This entry collects the formation energy and band gap of 10 crystals of space group C2. The values are results of PBE calculations performed with Quantum ESPRESSO 7.5. The mean atomic mass given in the table is determined by the composition alone and does not derive from the calculations.

\begin{tabular}{lrrr}
\hline
crystal & mean atomic mass (u) & formation energy (eV/atom) & band gap (eV) \\
\hline
RbAgBi2O4 & 84.41 & -1.001 & 2.05 \\
K2Hg3Ge2Te8 & 123.07 & -0.316 & 0.67 \\
Ga2In2Sb3P & 95.67 & -0.161 & 0.00 \\
HfAg2WO6 & 67.41 & -1.889 & 1.40 \\
Al2Ga2Sb3As & 79.20 & -0.214 & 0.31 \\
Ti2GeO6 & 29.37 & -2.548 & 3.74 \\
LuYTa2O8 & 62.81 & -3.265 & 4.10 \\
Ti2SiGe3 & 56.95 & -0.437 & 0.00 \\
ZrTiSi2Ge2 & 56.75 & -0.479 & 0.00 \\
Al8Cu2PtRu & 53.26 & -0.376 & 0.00 \\
\hline
\end{tabular}

A tendency is apparent: the band gap is mostly smaller in those crystals where the formation energy is higher. An exception is found in K2Hg3Ge2Te8 and ZrTiSi2Ge2. The formation energy of K2Hg3Ge2Te8 is higher (-0.316 eV/atom against -0.479 eV/atom), but its band gap, at 0.67 eV, is larger than that of ZrTiSi2Ge2, at 0.00 eV.

An additional case of this kind is given by Al2Ga2Sb3As and Ti2SiGe3, for which the higher formation energy belongs to Al2Ga2Sb3As (-0.214 eV/atom, compared with -0.437 eV/atom for Ti2SiGe3), whereas the band gap of Al2Ga2Sb3As is larger (0.31 eV, compared with 0.00 eV). The 4 crystals that contain oxygen have a mean band gap of 2.82 eV, while the remaining crystals have a mean of 0.16 eV.